Quantum ESPRESSO was used to compute the maximum gap near the Fermi level and maximum atomic spin moment of 10 point defects in crystals that contain hafnium with PBEsol. The table collects the results.

| crystal | crystal structure | defect | max. gap near the Fermi level (eV) | max. spin moment of an atom (μB) |
|---|---|---|---|---|
| ZrHfO4 | Pban | Y-doped, cell of 24 atoms | 4.2 | 0.07 |
| Hf3TiO8 | I-42m | Ta-doped, cell of 24 atoms | 3.4 | 0.29 |
| ZrHf2TiO8 | P-42m | Li interstitial, cell of 25 atoms | 3.3 | 0.32 |
| Zr3HfO8 | P-4m2 | 6.25% N | 2.9 | 0.50 |
| Sr2HfTiO6 | I4/m | In-doped, cell of 40 atoms | 2.7 | 0.09 |
| HfSiO4 | I4_1/amd | Br-doped, cell of 36 atoms | 2.6 | 0.09 |
| HfO2 | P2_1/c | Cu interstitial, cell of 25 atoms | 2.4 | 0.09 |
| HfGeO4 | I4_1/a | Sb-doped, cell of 24 atoms | 2.2 | 0.13 |
| HfTiO4 | Pmc2_1 | 12.5% N | 1.4 | 0.55 |
| Hf3N4 | Fd-3m | Al-doped, cell of 28 atoms | 1.0 | 0.07 |

The maximum gap near the Fermi level and the maximum atomic spin moment show no clear link in this table. 3 crystals in the table contain zirconium. Their mean maximum gap near the Fermi level is 3.5 eV. For the rest, it is 2.2 eV. Y-doped ZrHfO4 has the largest maximum gap near the Fermi level in the table, at 4.2 eV. Al-doped Hf3N4 has the smallest, at 1.0 eV.